Crystals that contain hafnium: maximum zone-centre phonon frequency without LO shift, formation energy and minimum optical phonon frequency

Table below has 6 crystals that contain hafnium. Columns: maximum zone-centre phonon frequency without LO shift, formation energy and minimum optical phonon frequency. All values calculated with MACE-MPA-0 in MACE.

```
crystal,structure,"max. phonon at Γ, no LO shift (cm⁻¹)",formation energy (eV/atom),min. optical phonon at Γ (cm⁻¹)
HfCd2SnO6,P4/m,718,-2.03,-101.6
Hf3Cr2Al3,P6_3/mcm,284,-0.22,-65.7
Hf2Ti2WN5,Imm2,528,-1.44,-56.0
Ba3Hf2PbO9,P4/mmm,707,-2.96,57.6
Hf5NbC2N4,P-3m1,571,-1.48,66.3
HfIrAs,half-Heusler,165,-0.84,153.7
```

Where the maximum zone-centre phonon frequency without LO shift is higher, the formation energy is mostly lower. HfCd2SnO6 and Ba3Hf2PbO9 go against this. Maximum zone-centre phonon frequency without LO shift: 718 cm⁻¹ for HfCd2SnO6, 707 cm⁻¹ for Ba3Hf2PbO9. Formation energy: −2.03 eV/atom for HfCd2SnO6, −2.96 eV/atom for Ba3Hf2PbO9. So HfCd2SnO6 has the higher maximum zone-centre phonon frequency without LO shift but the higher formation energy. Formation energy runs from −2.96 eV/atom for Ba3Hf2PbO9 up to −0.22 eV/atom for Hf3Cr2Al3. In the phonon table, a negative frequency stands for an imaginary one. Such a mode means the structure is unstable as given. Not all of these crystals may be possible to make. Calculations of this kind cannot tell. Some are only known on paper.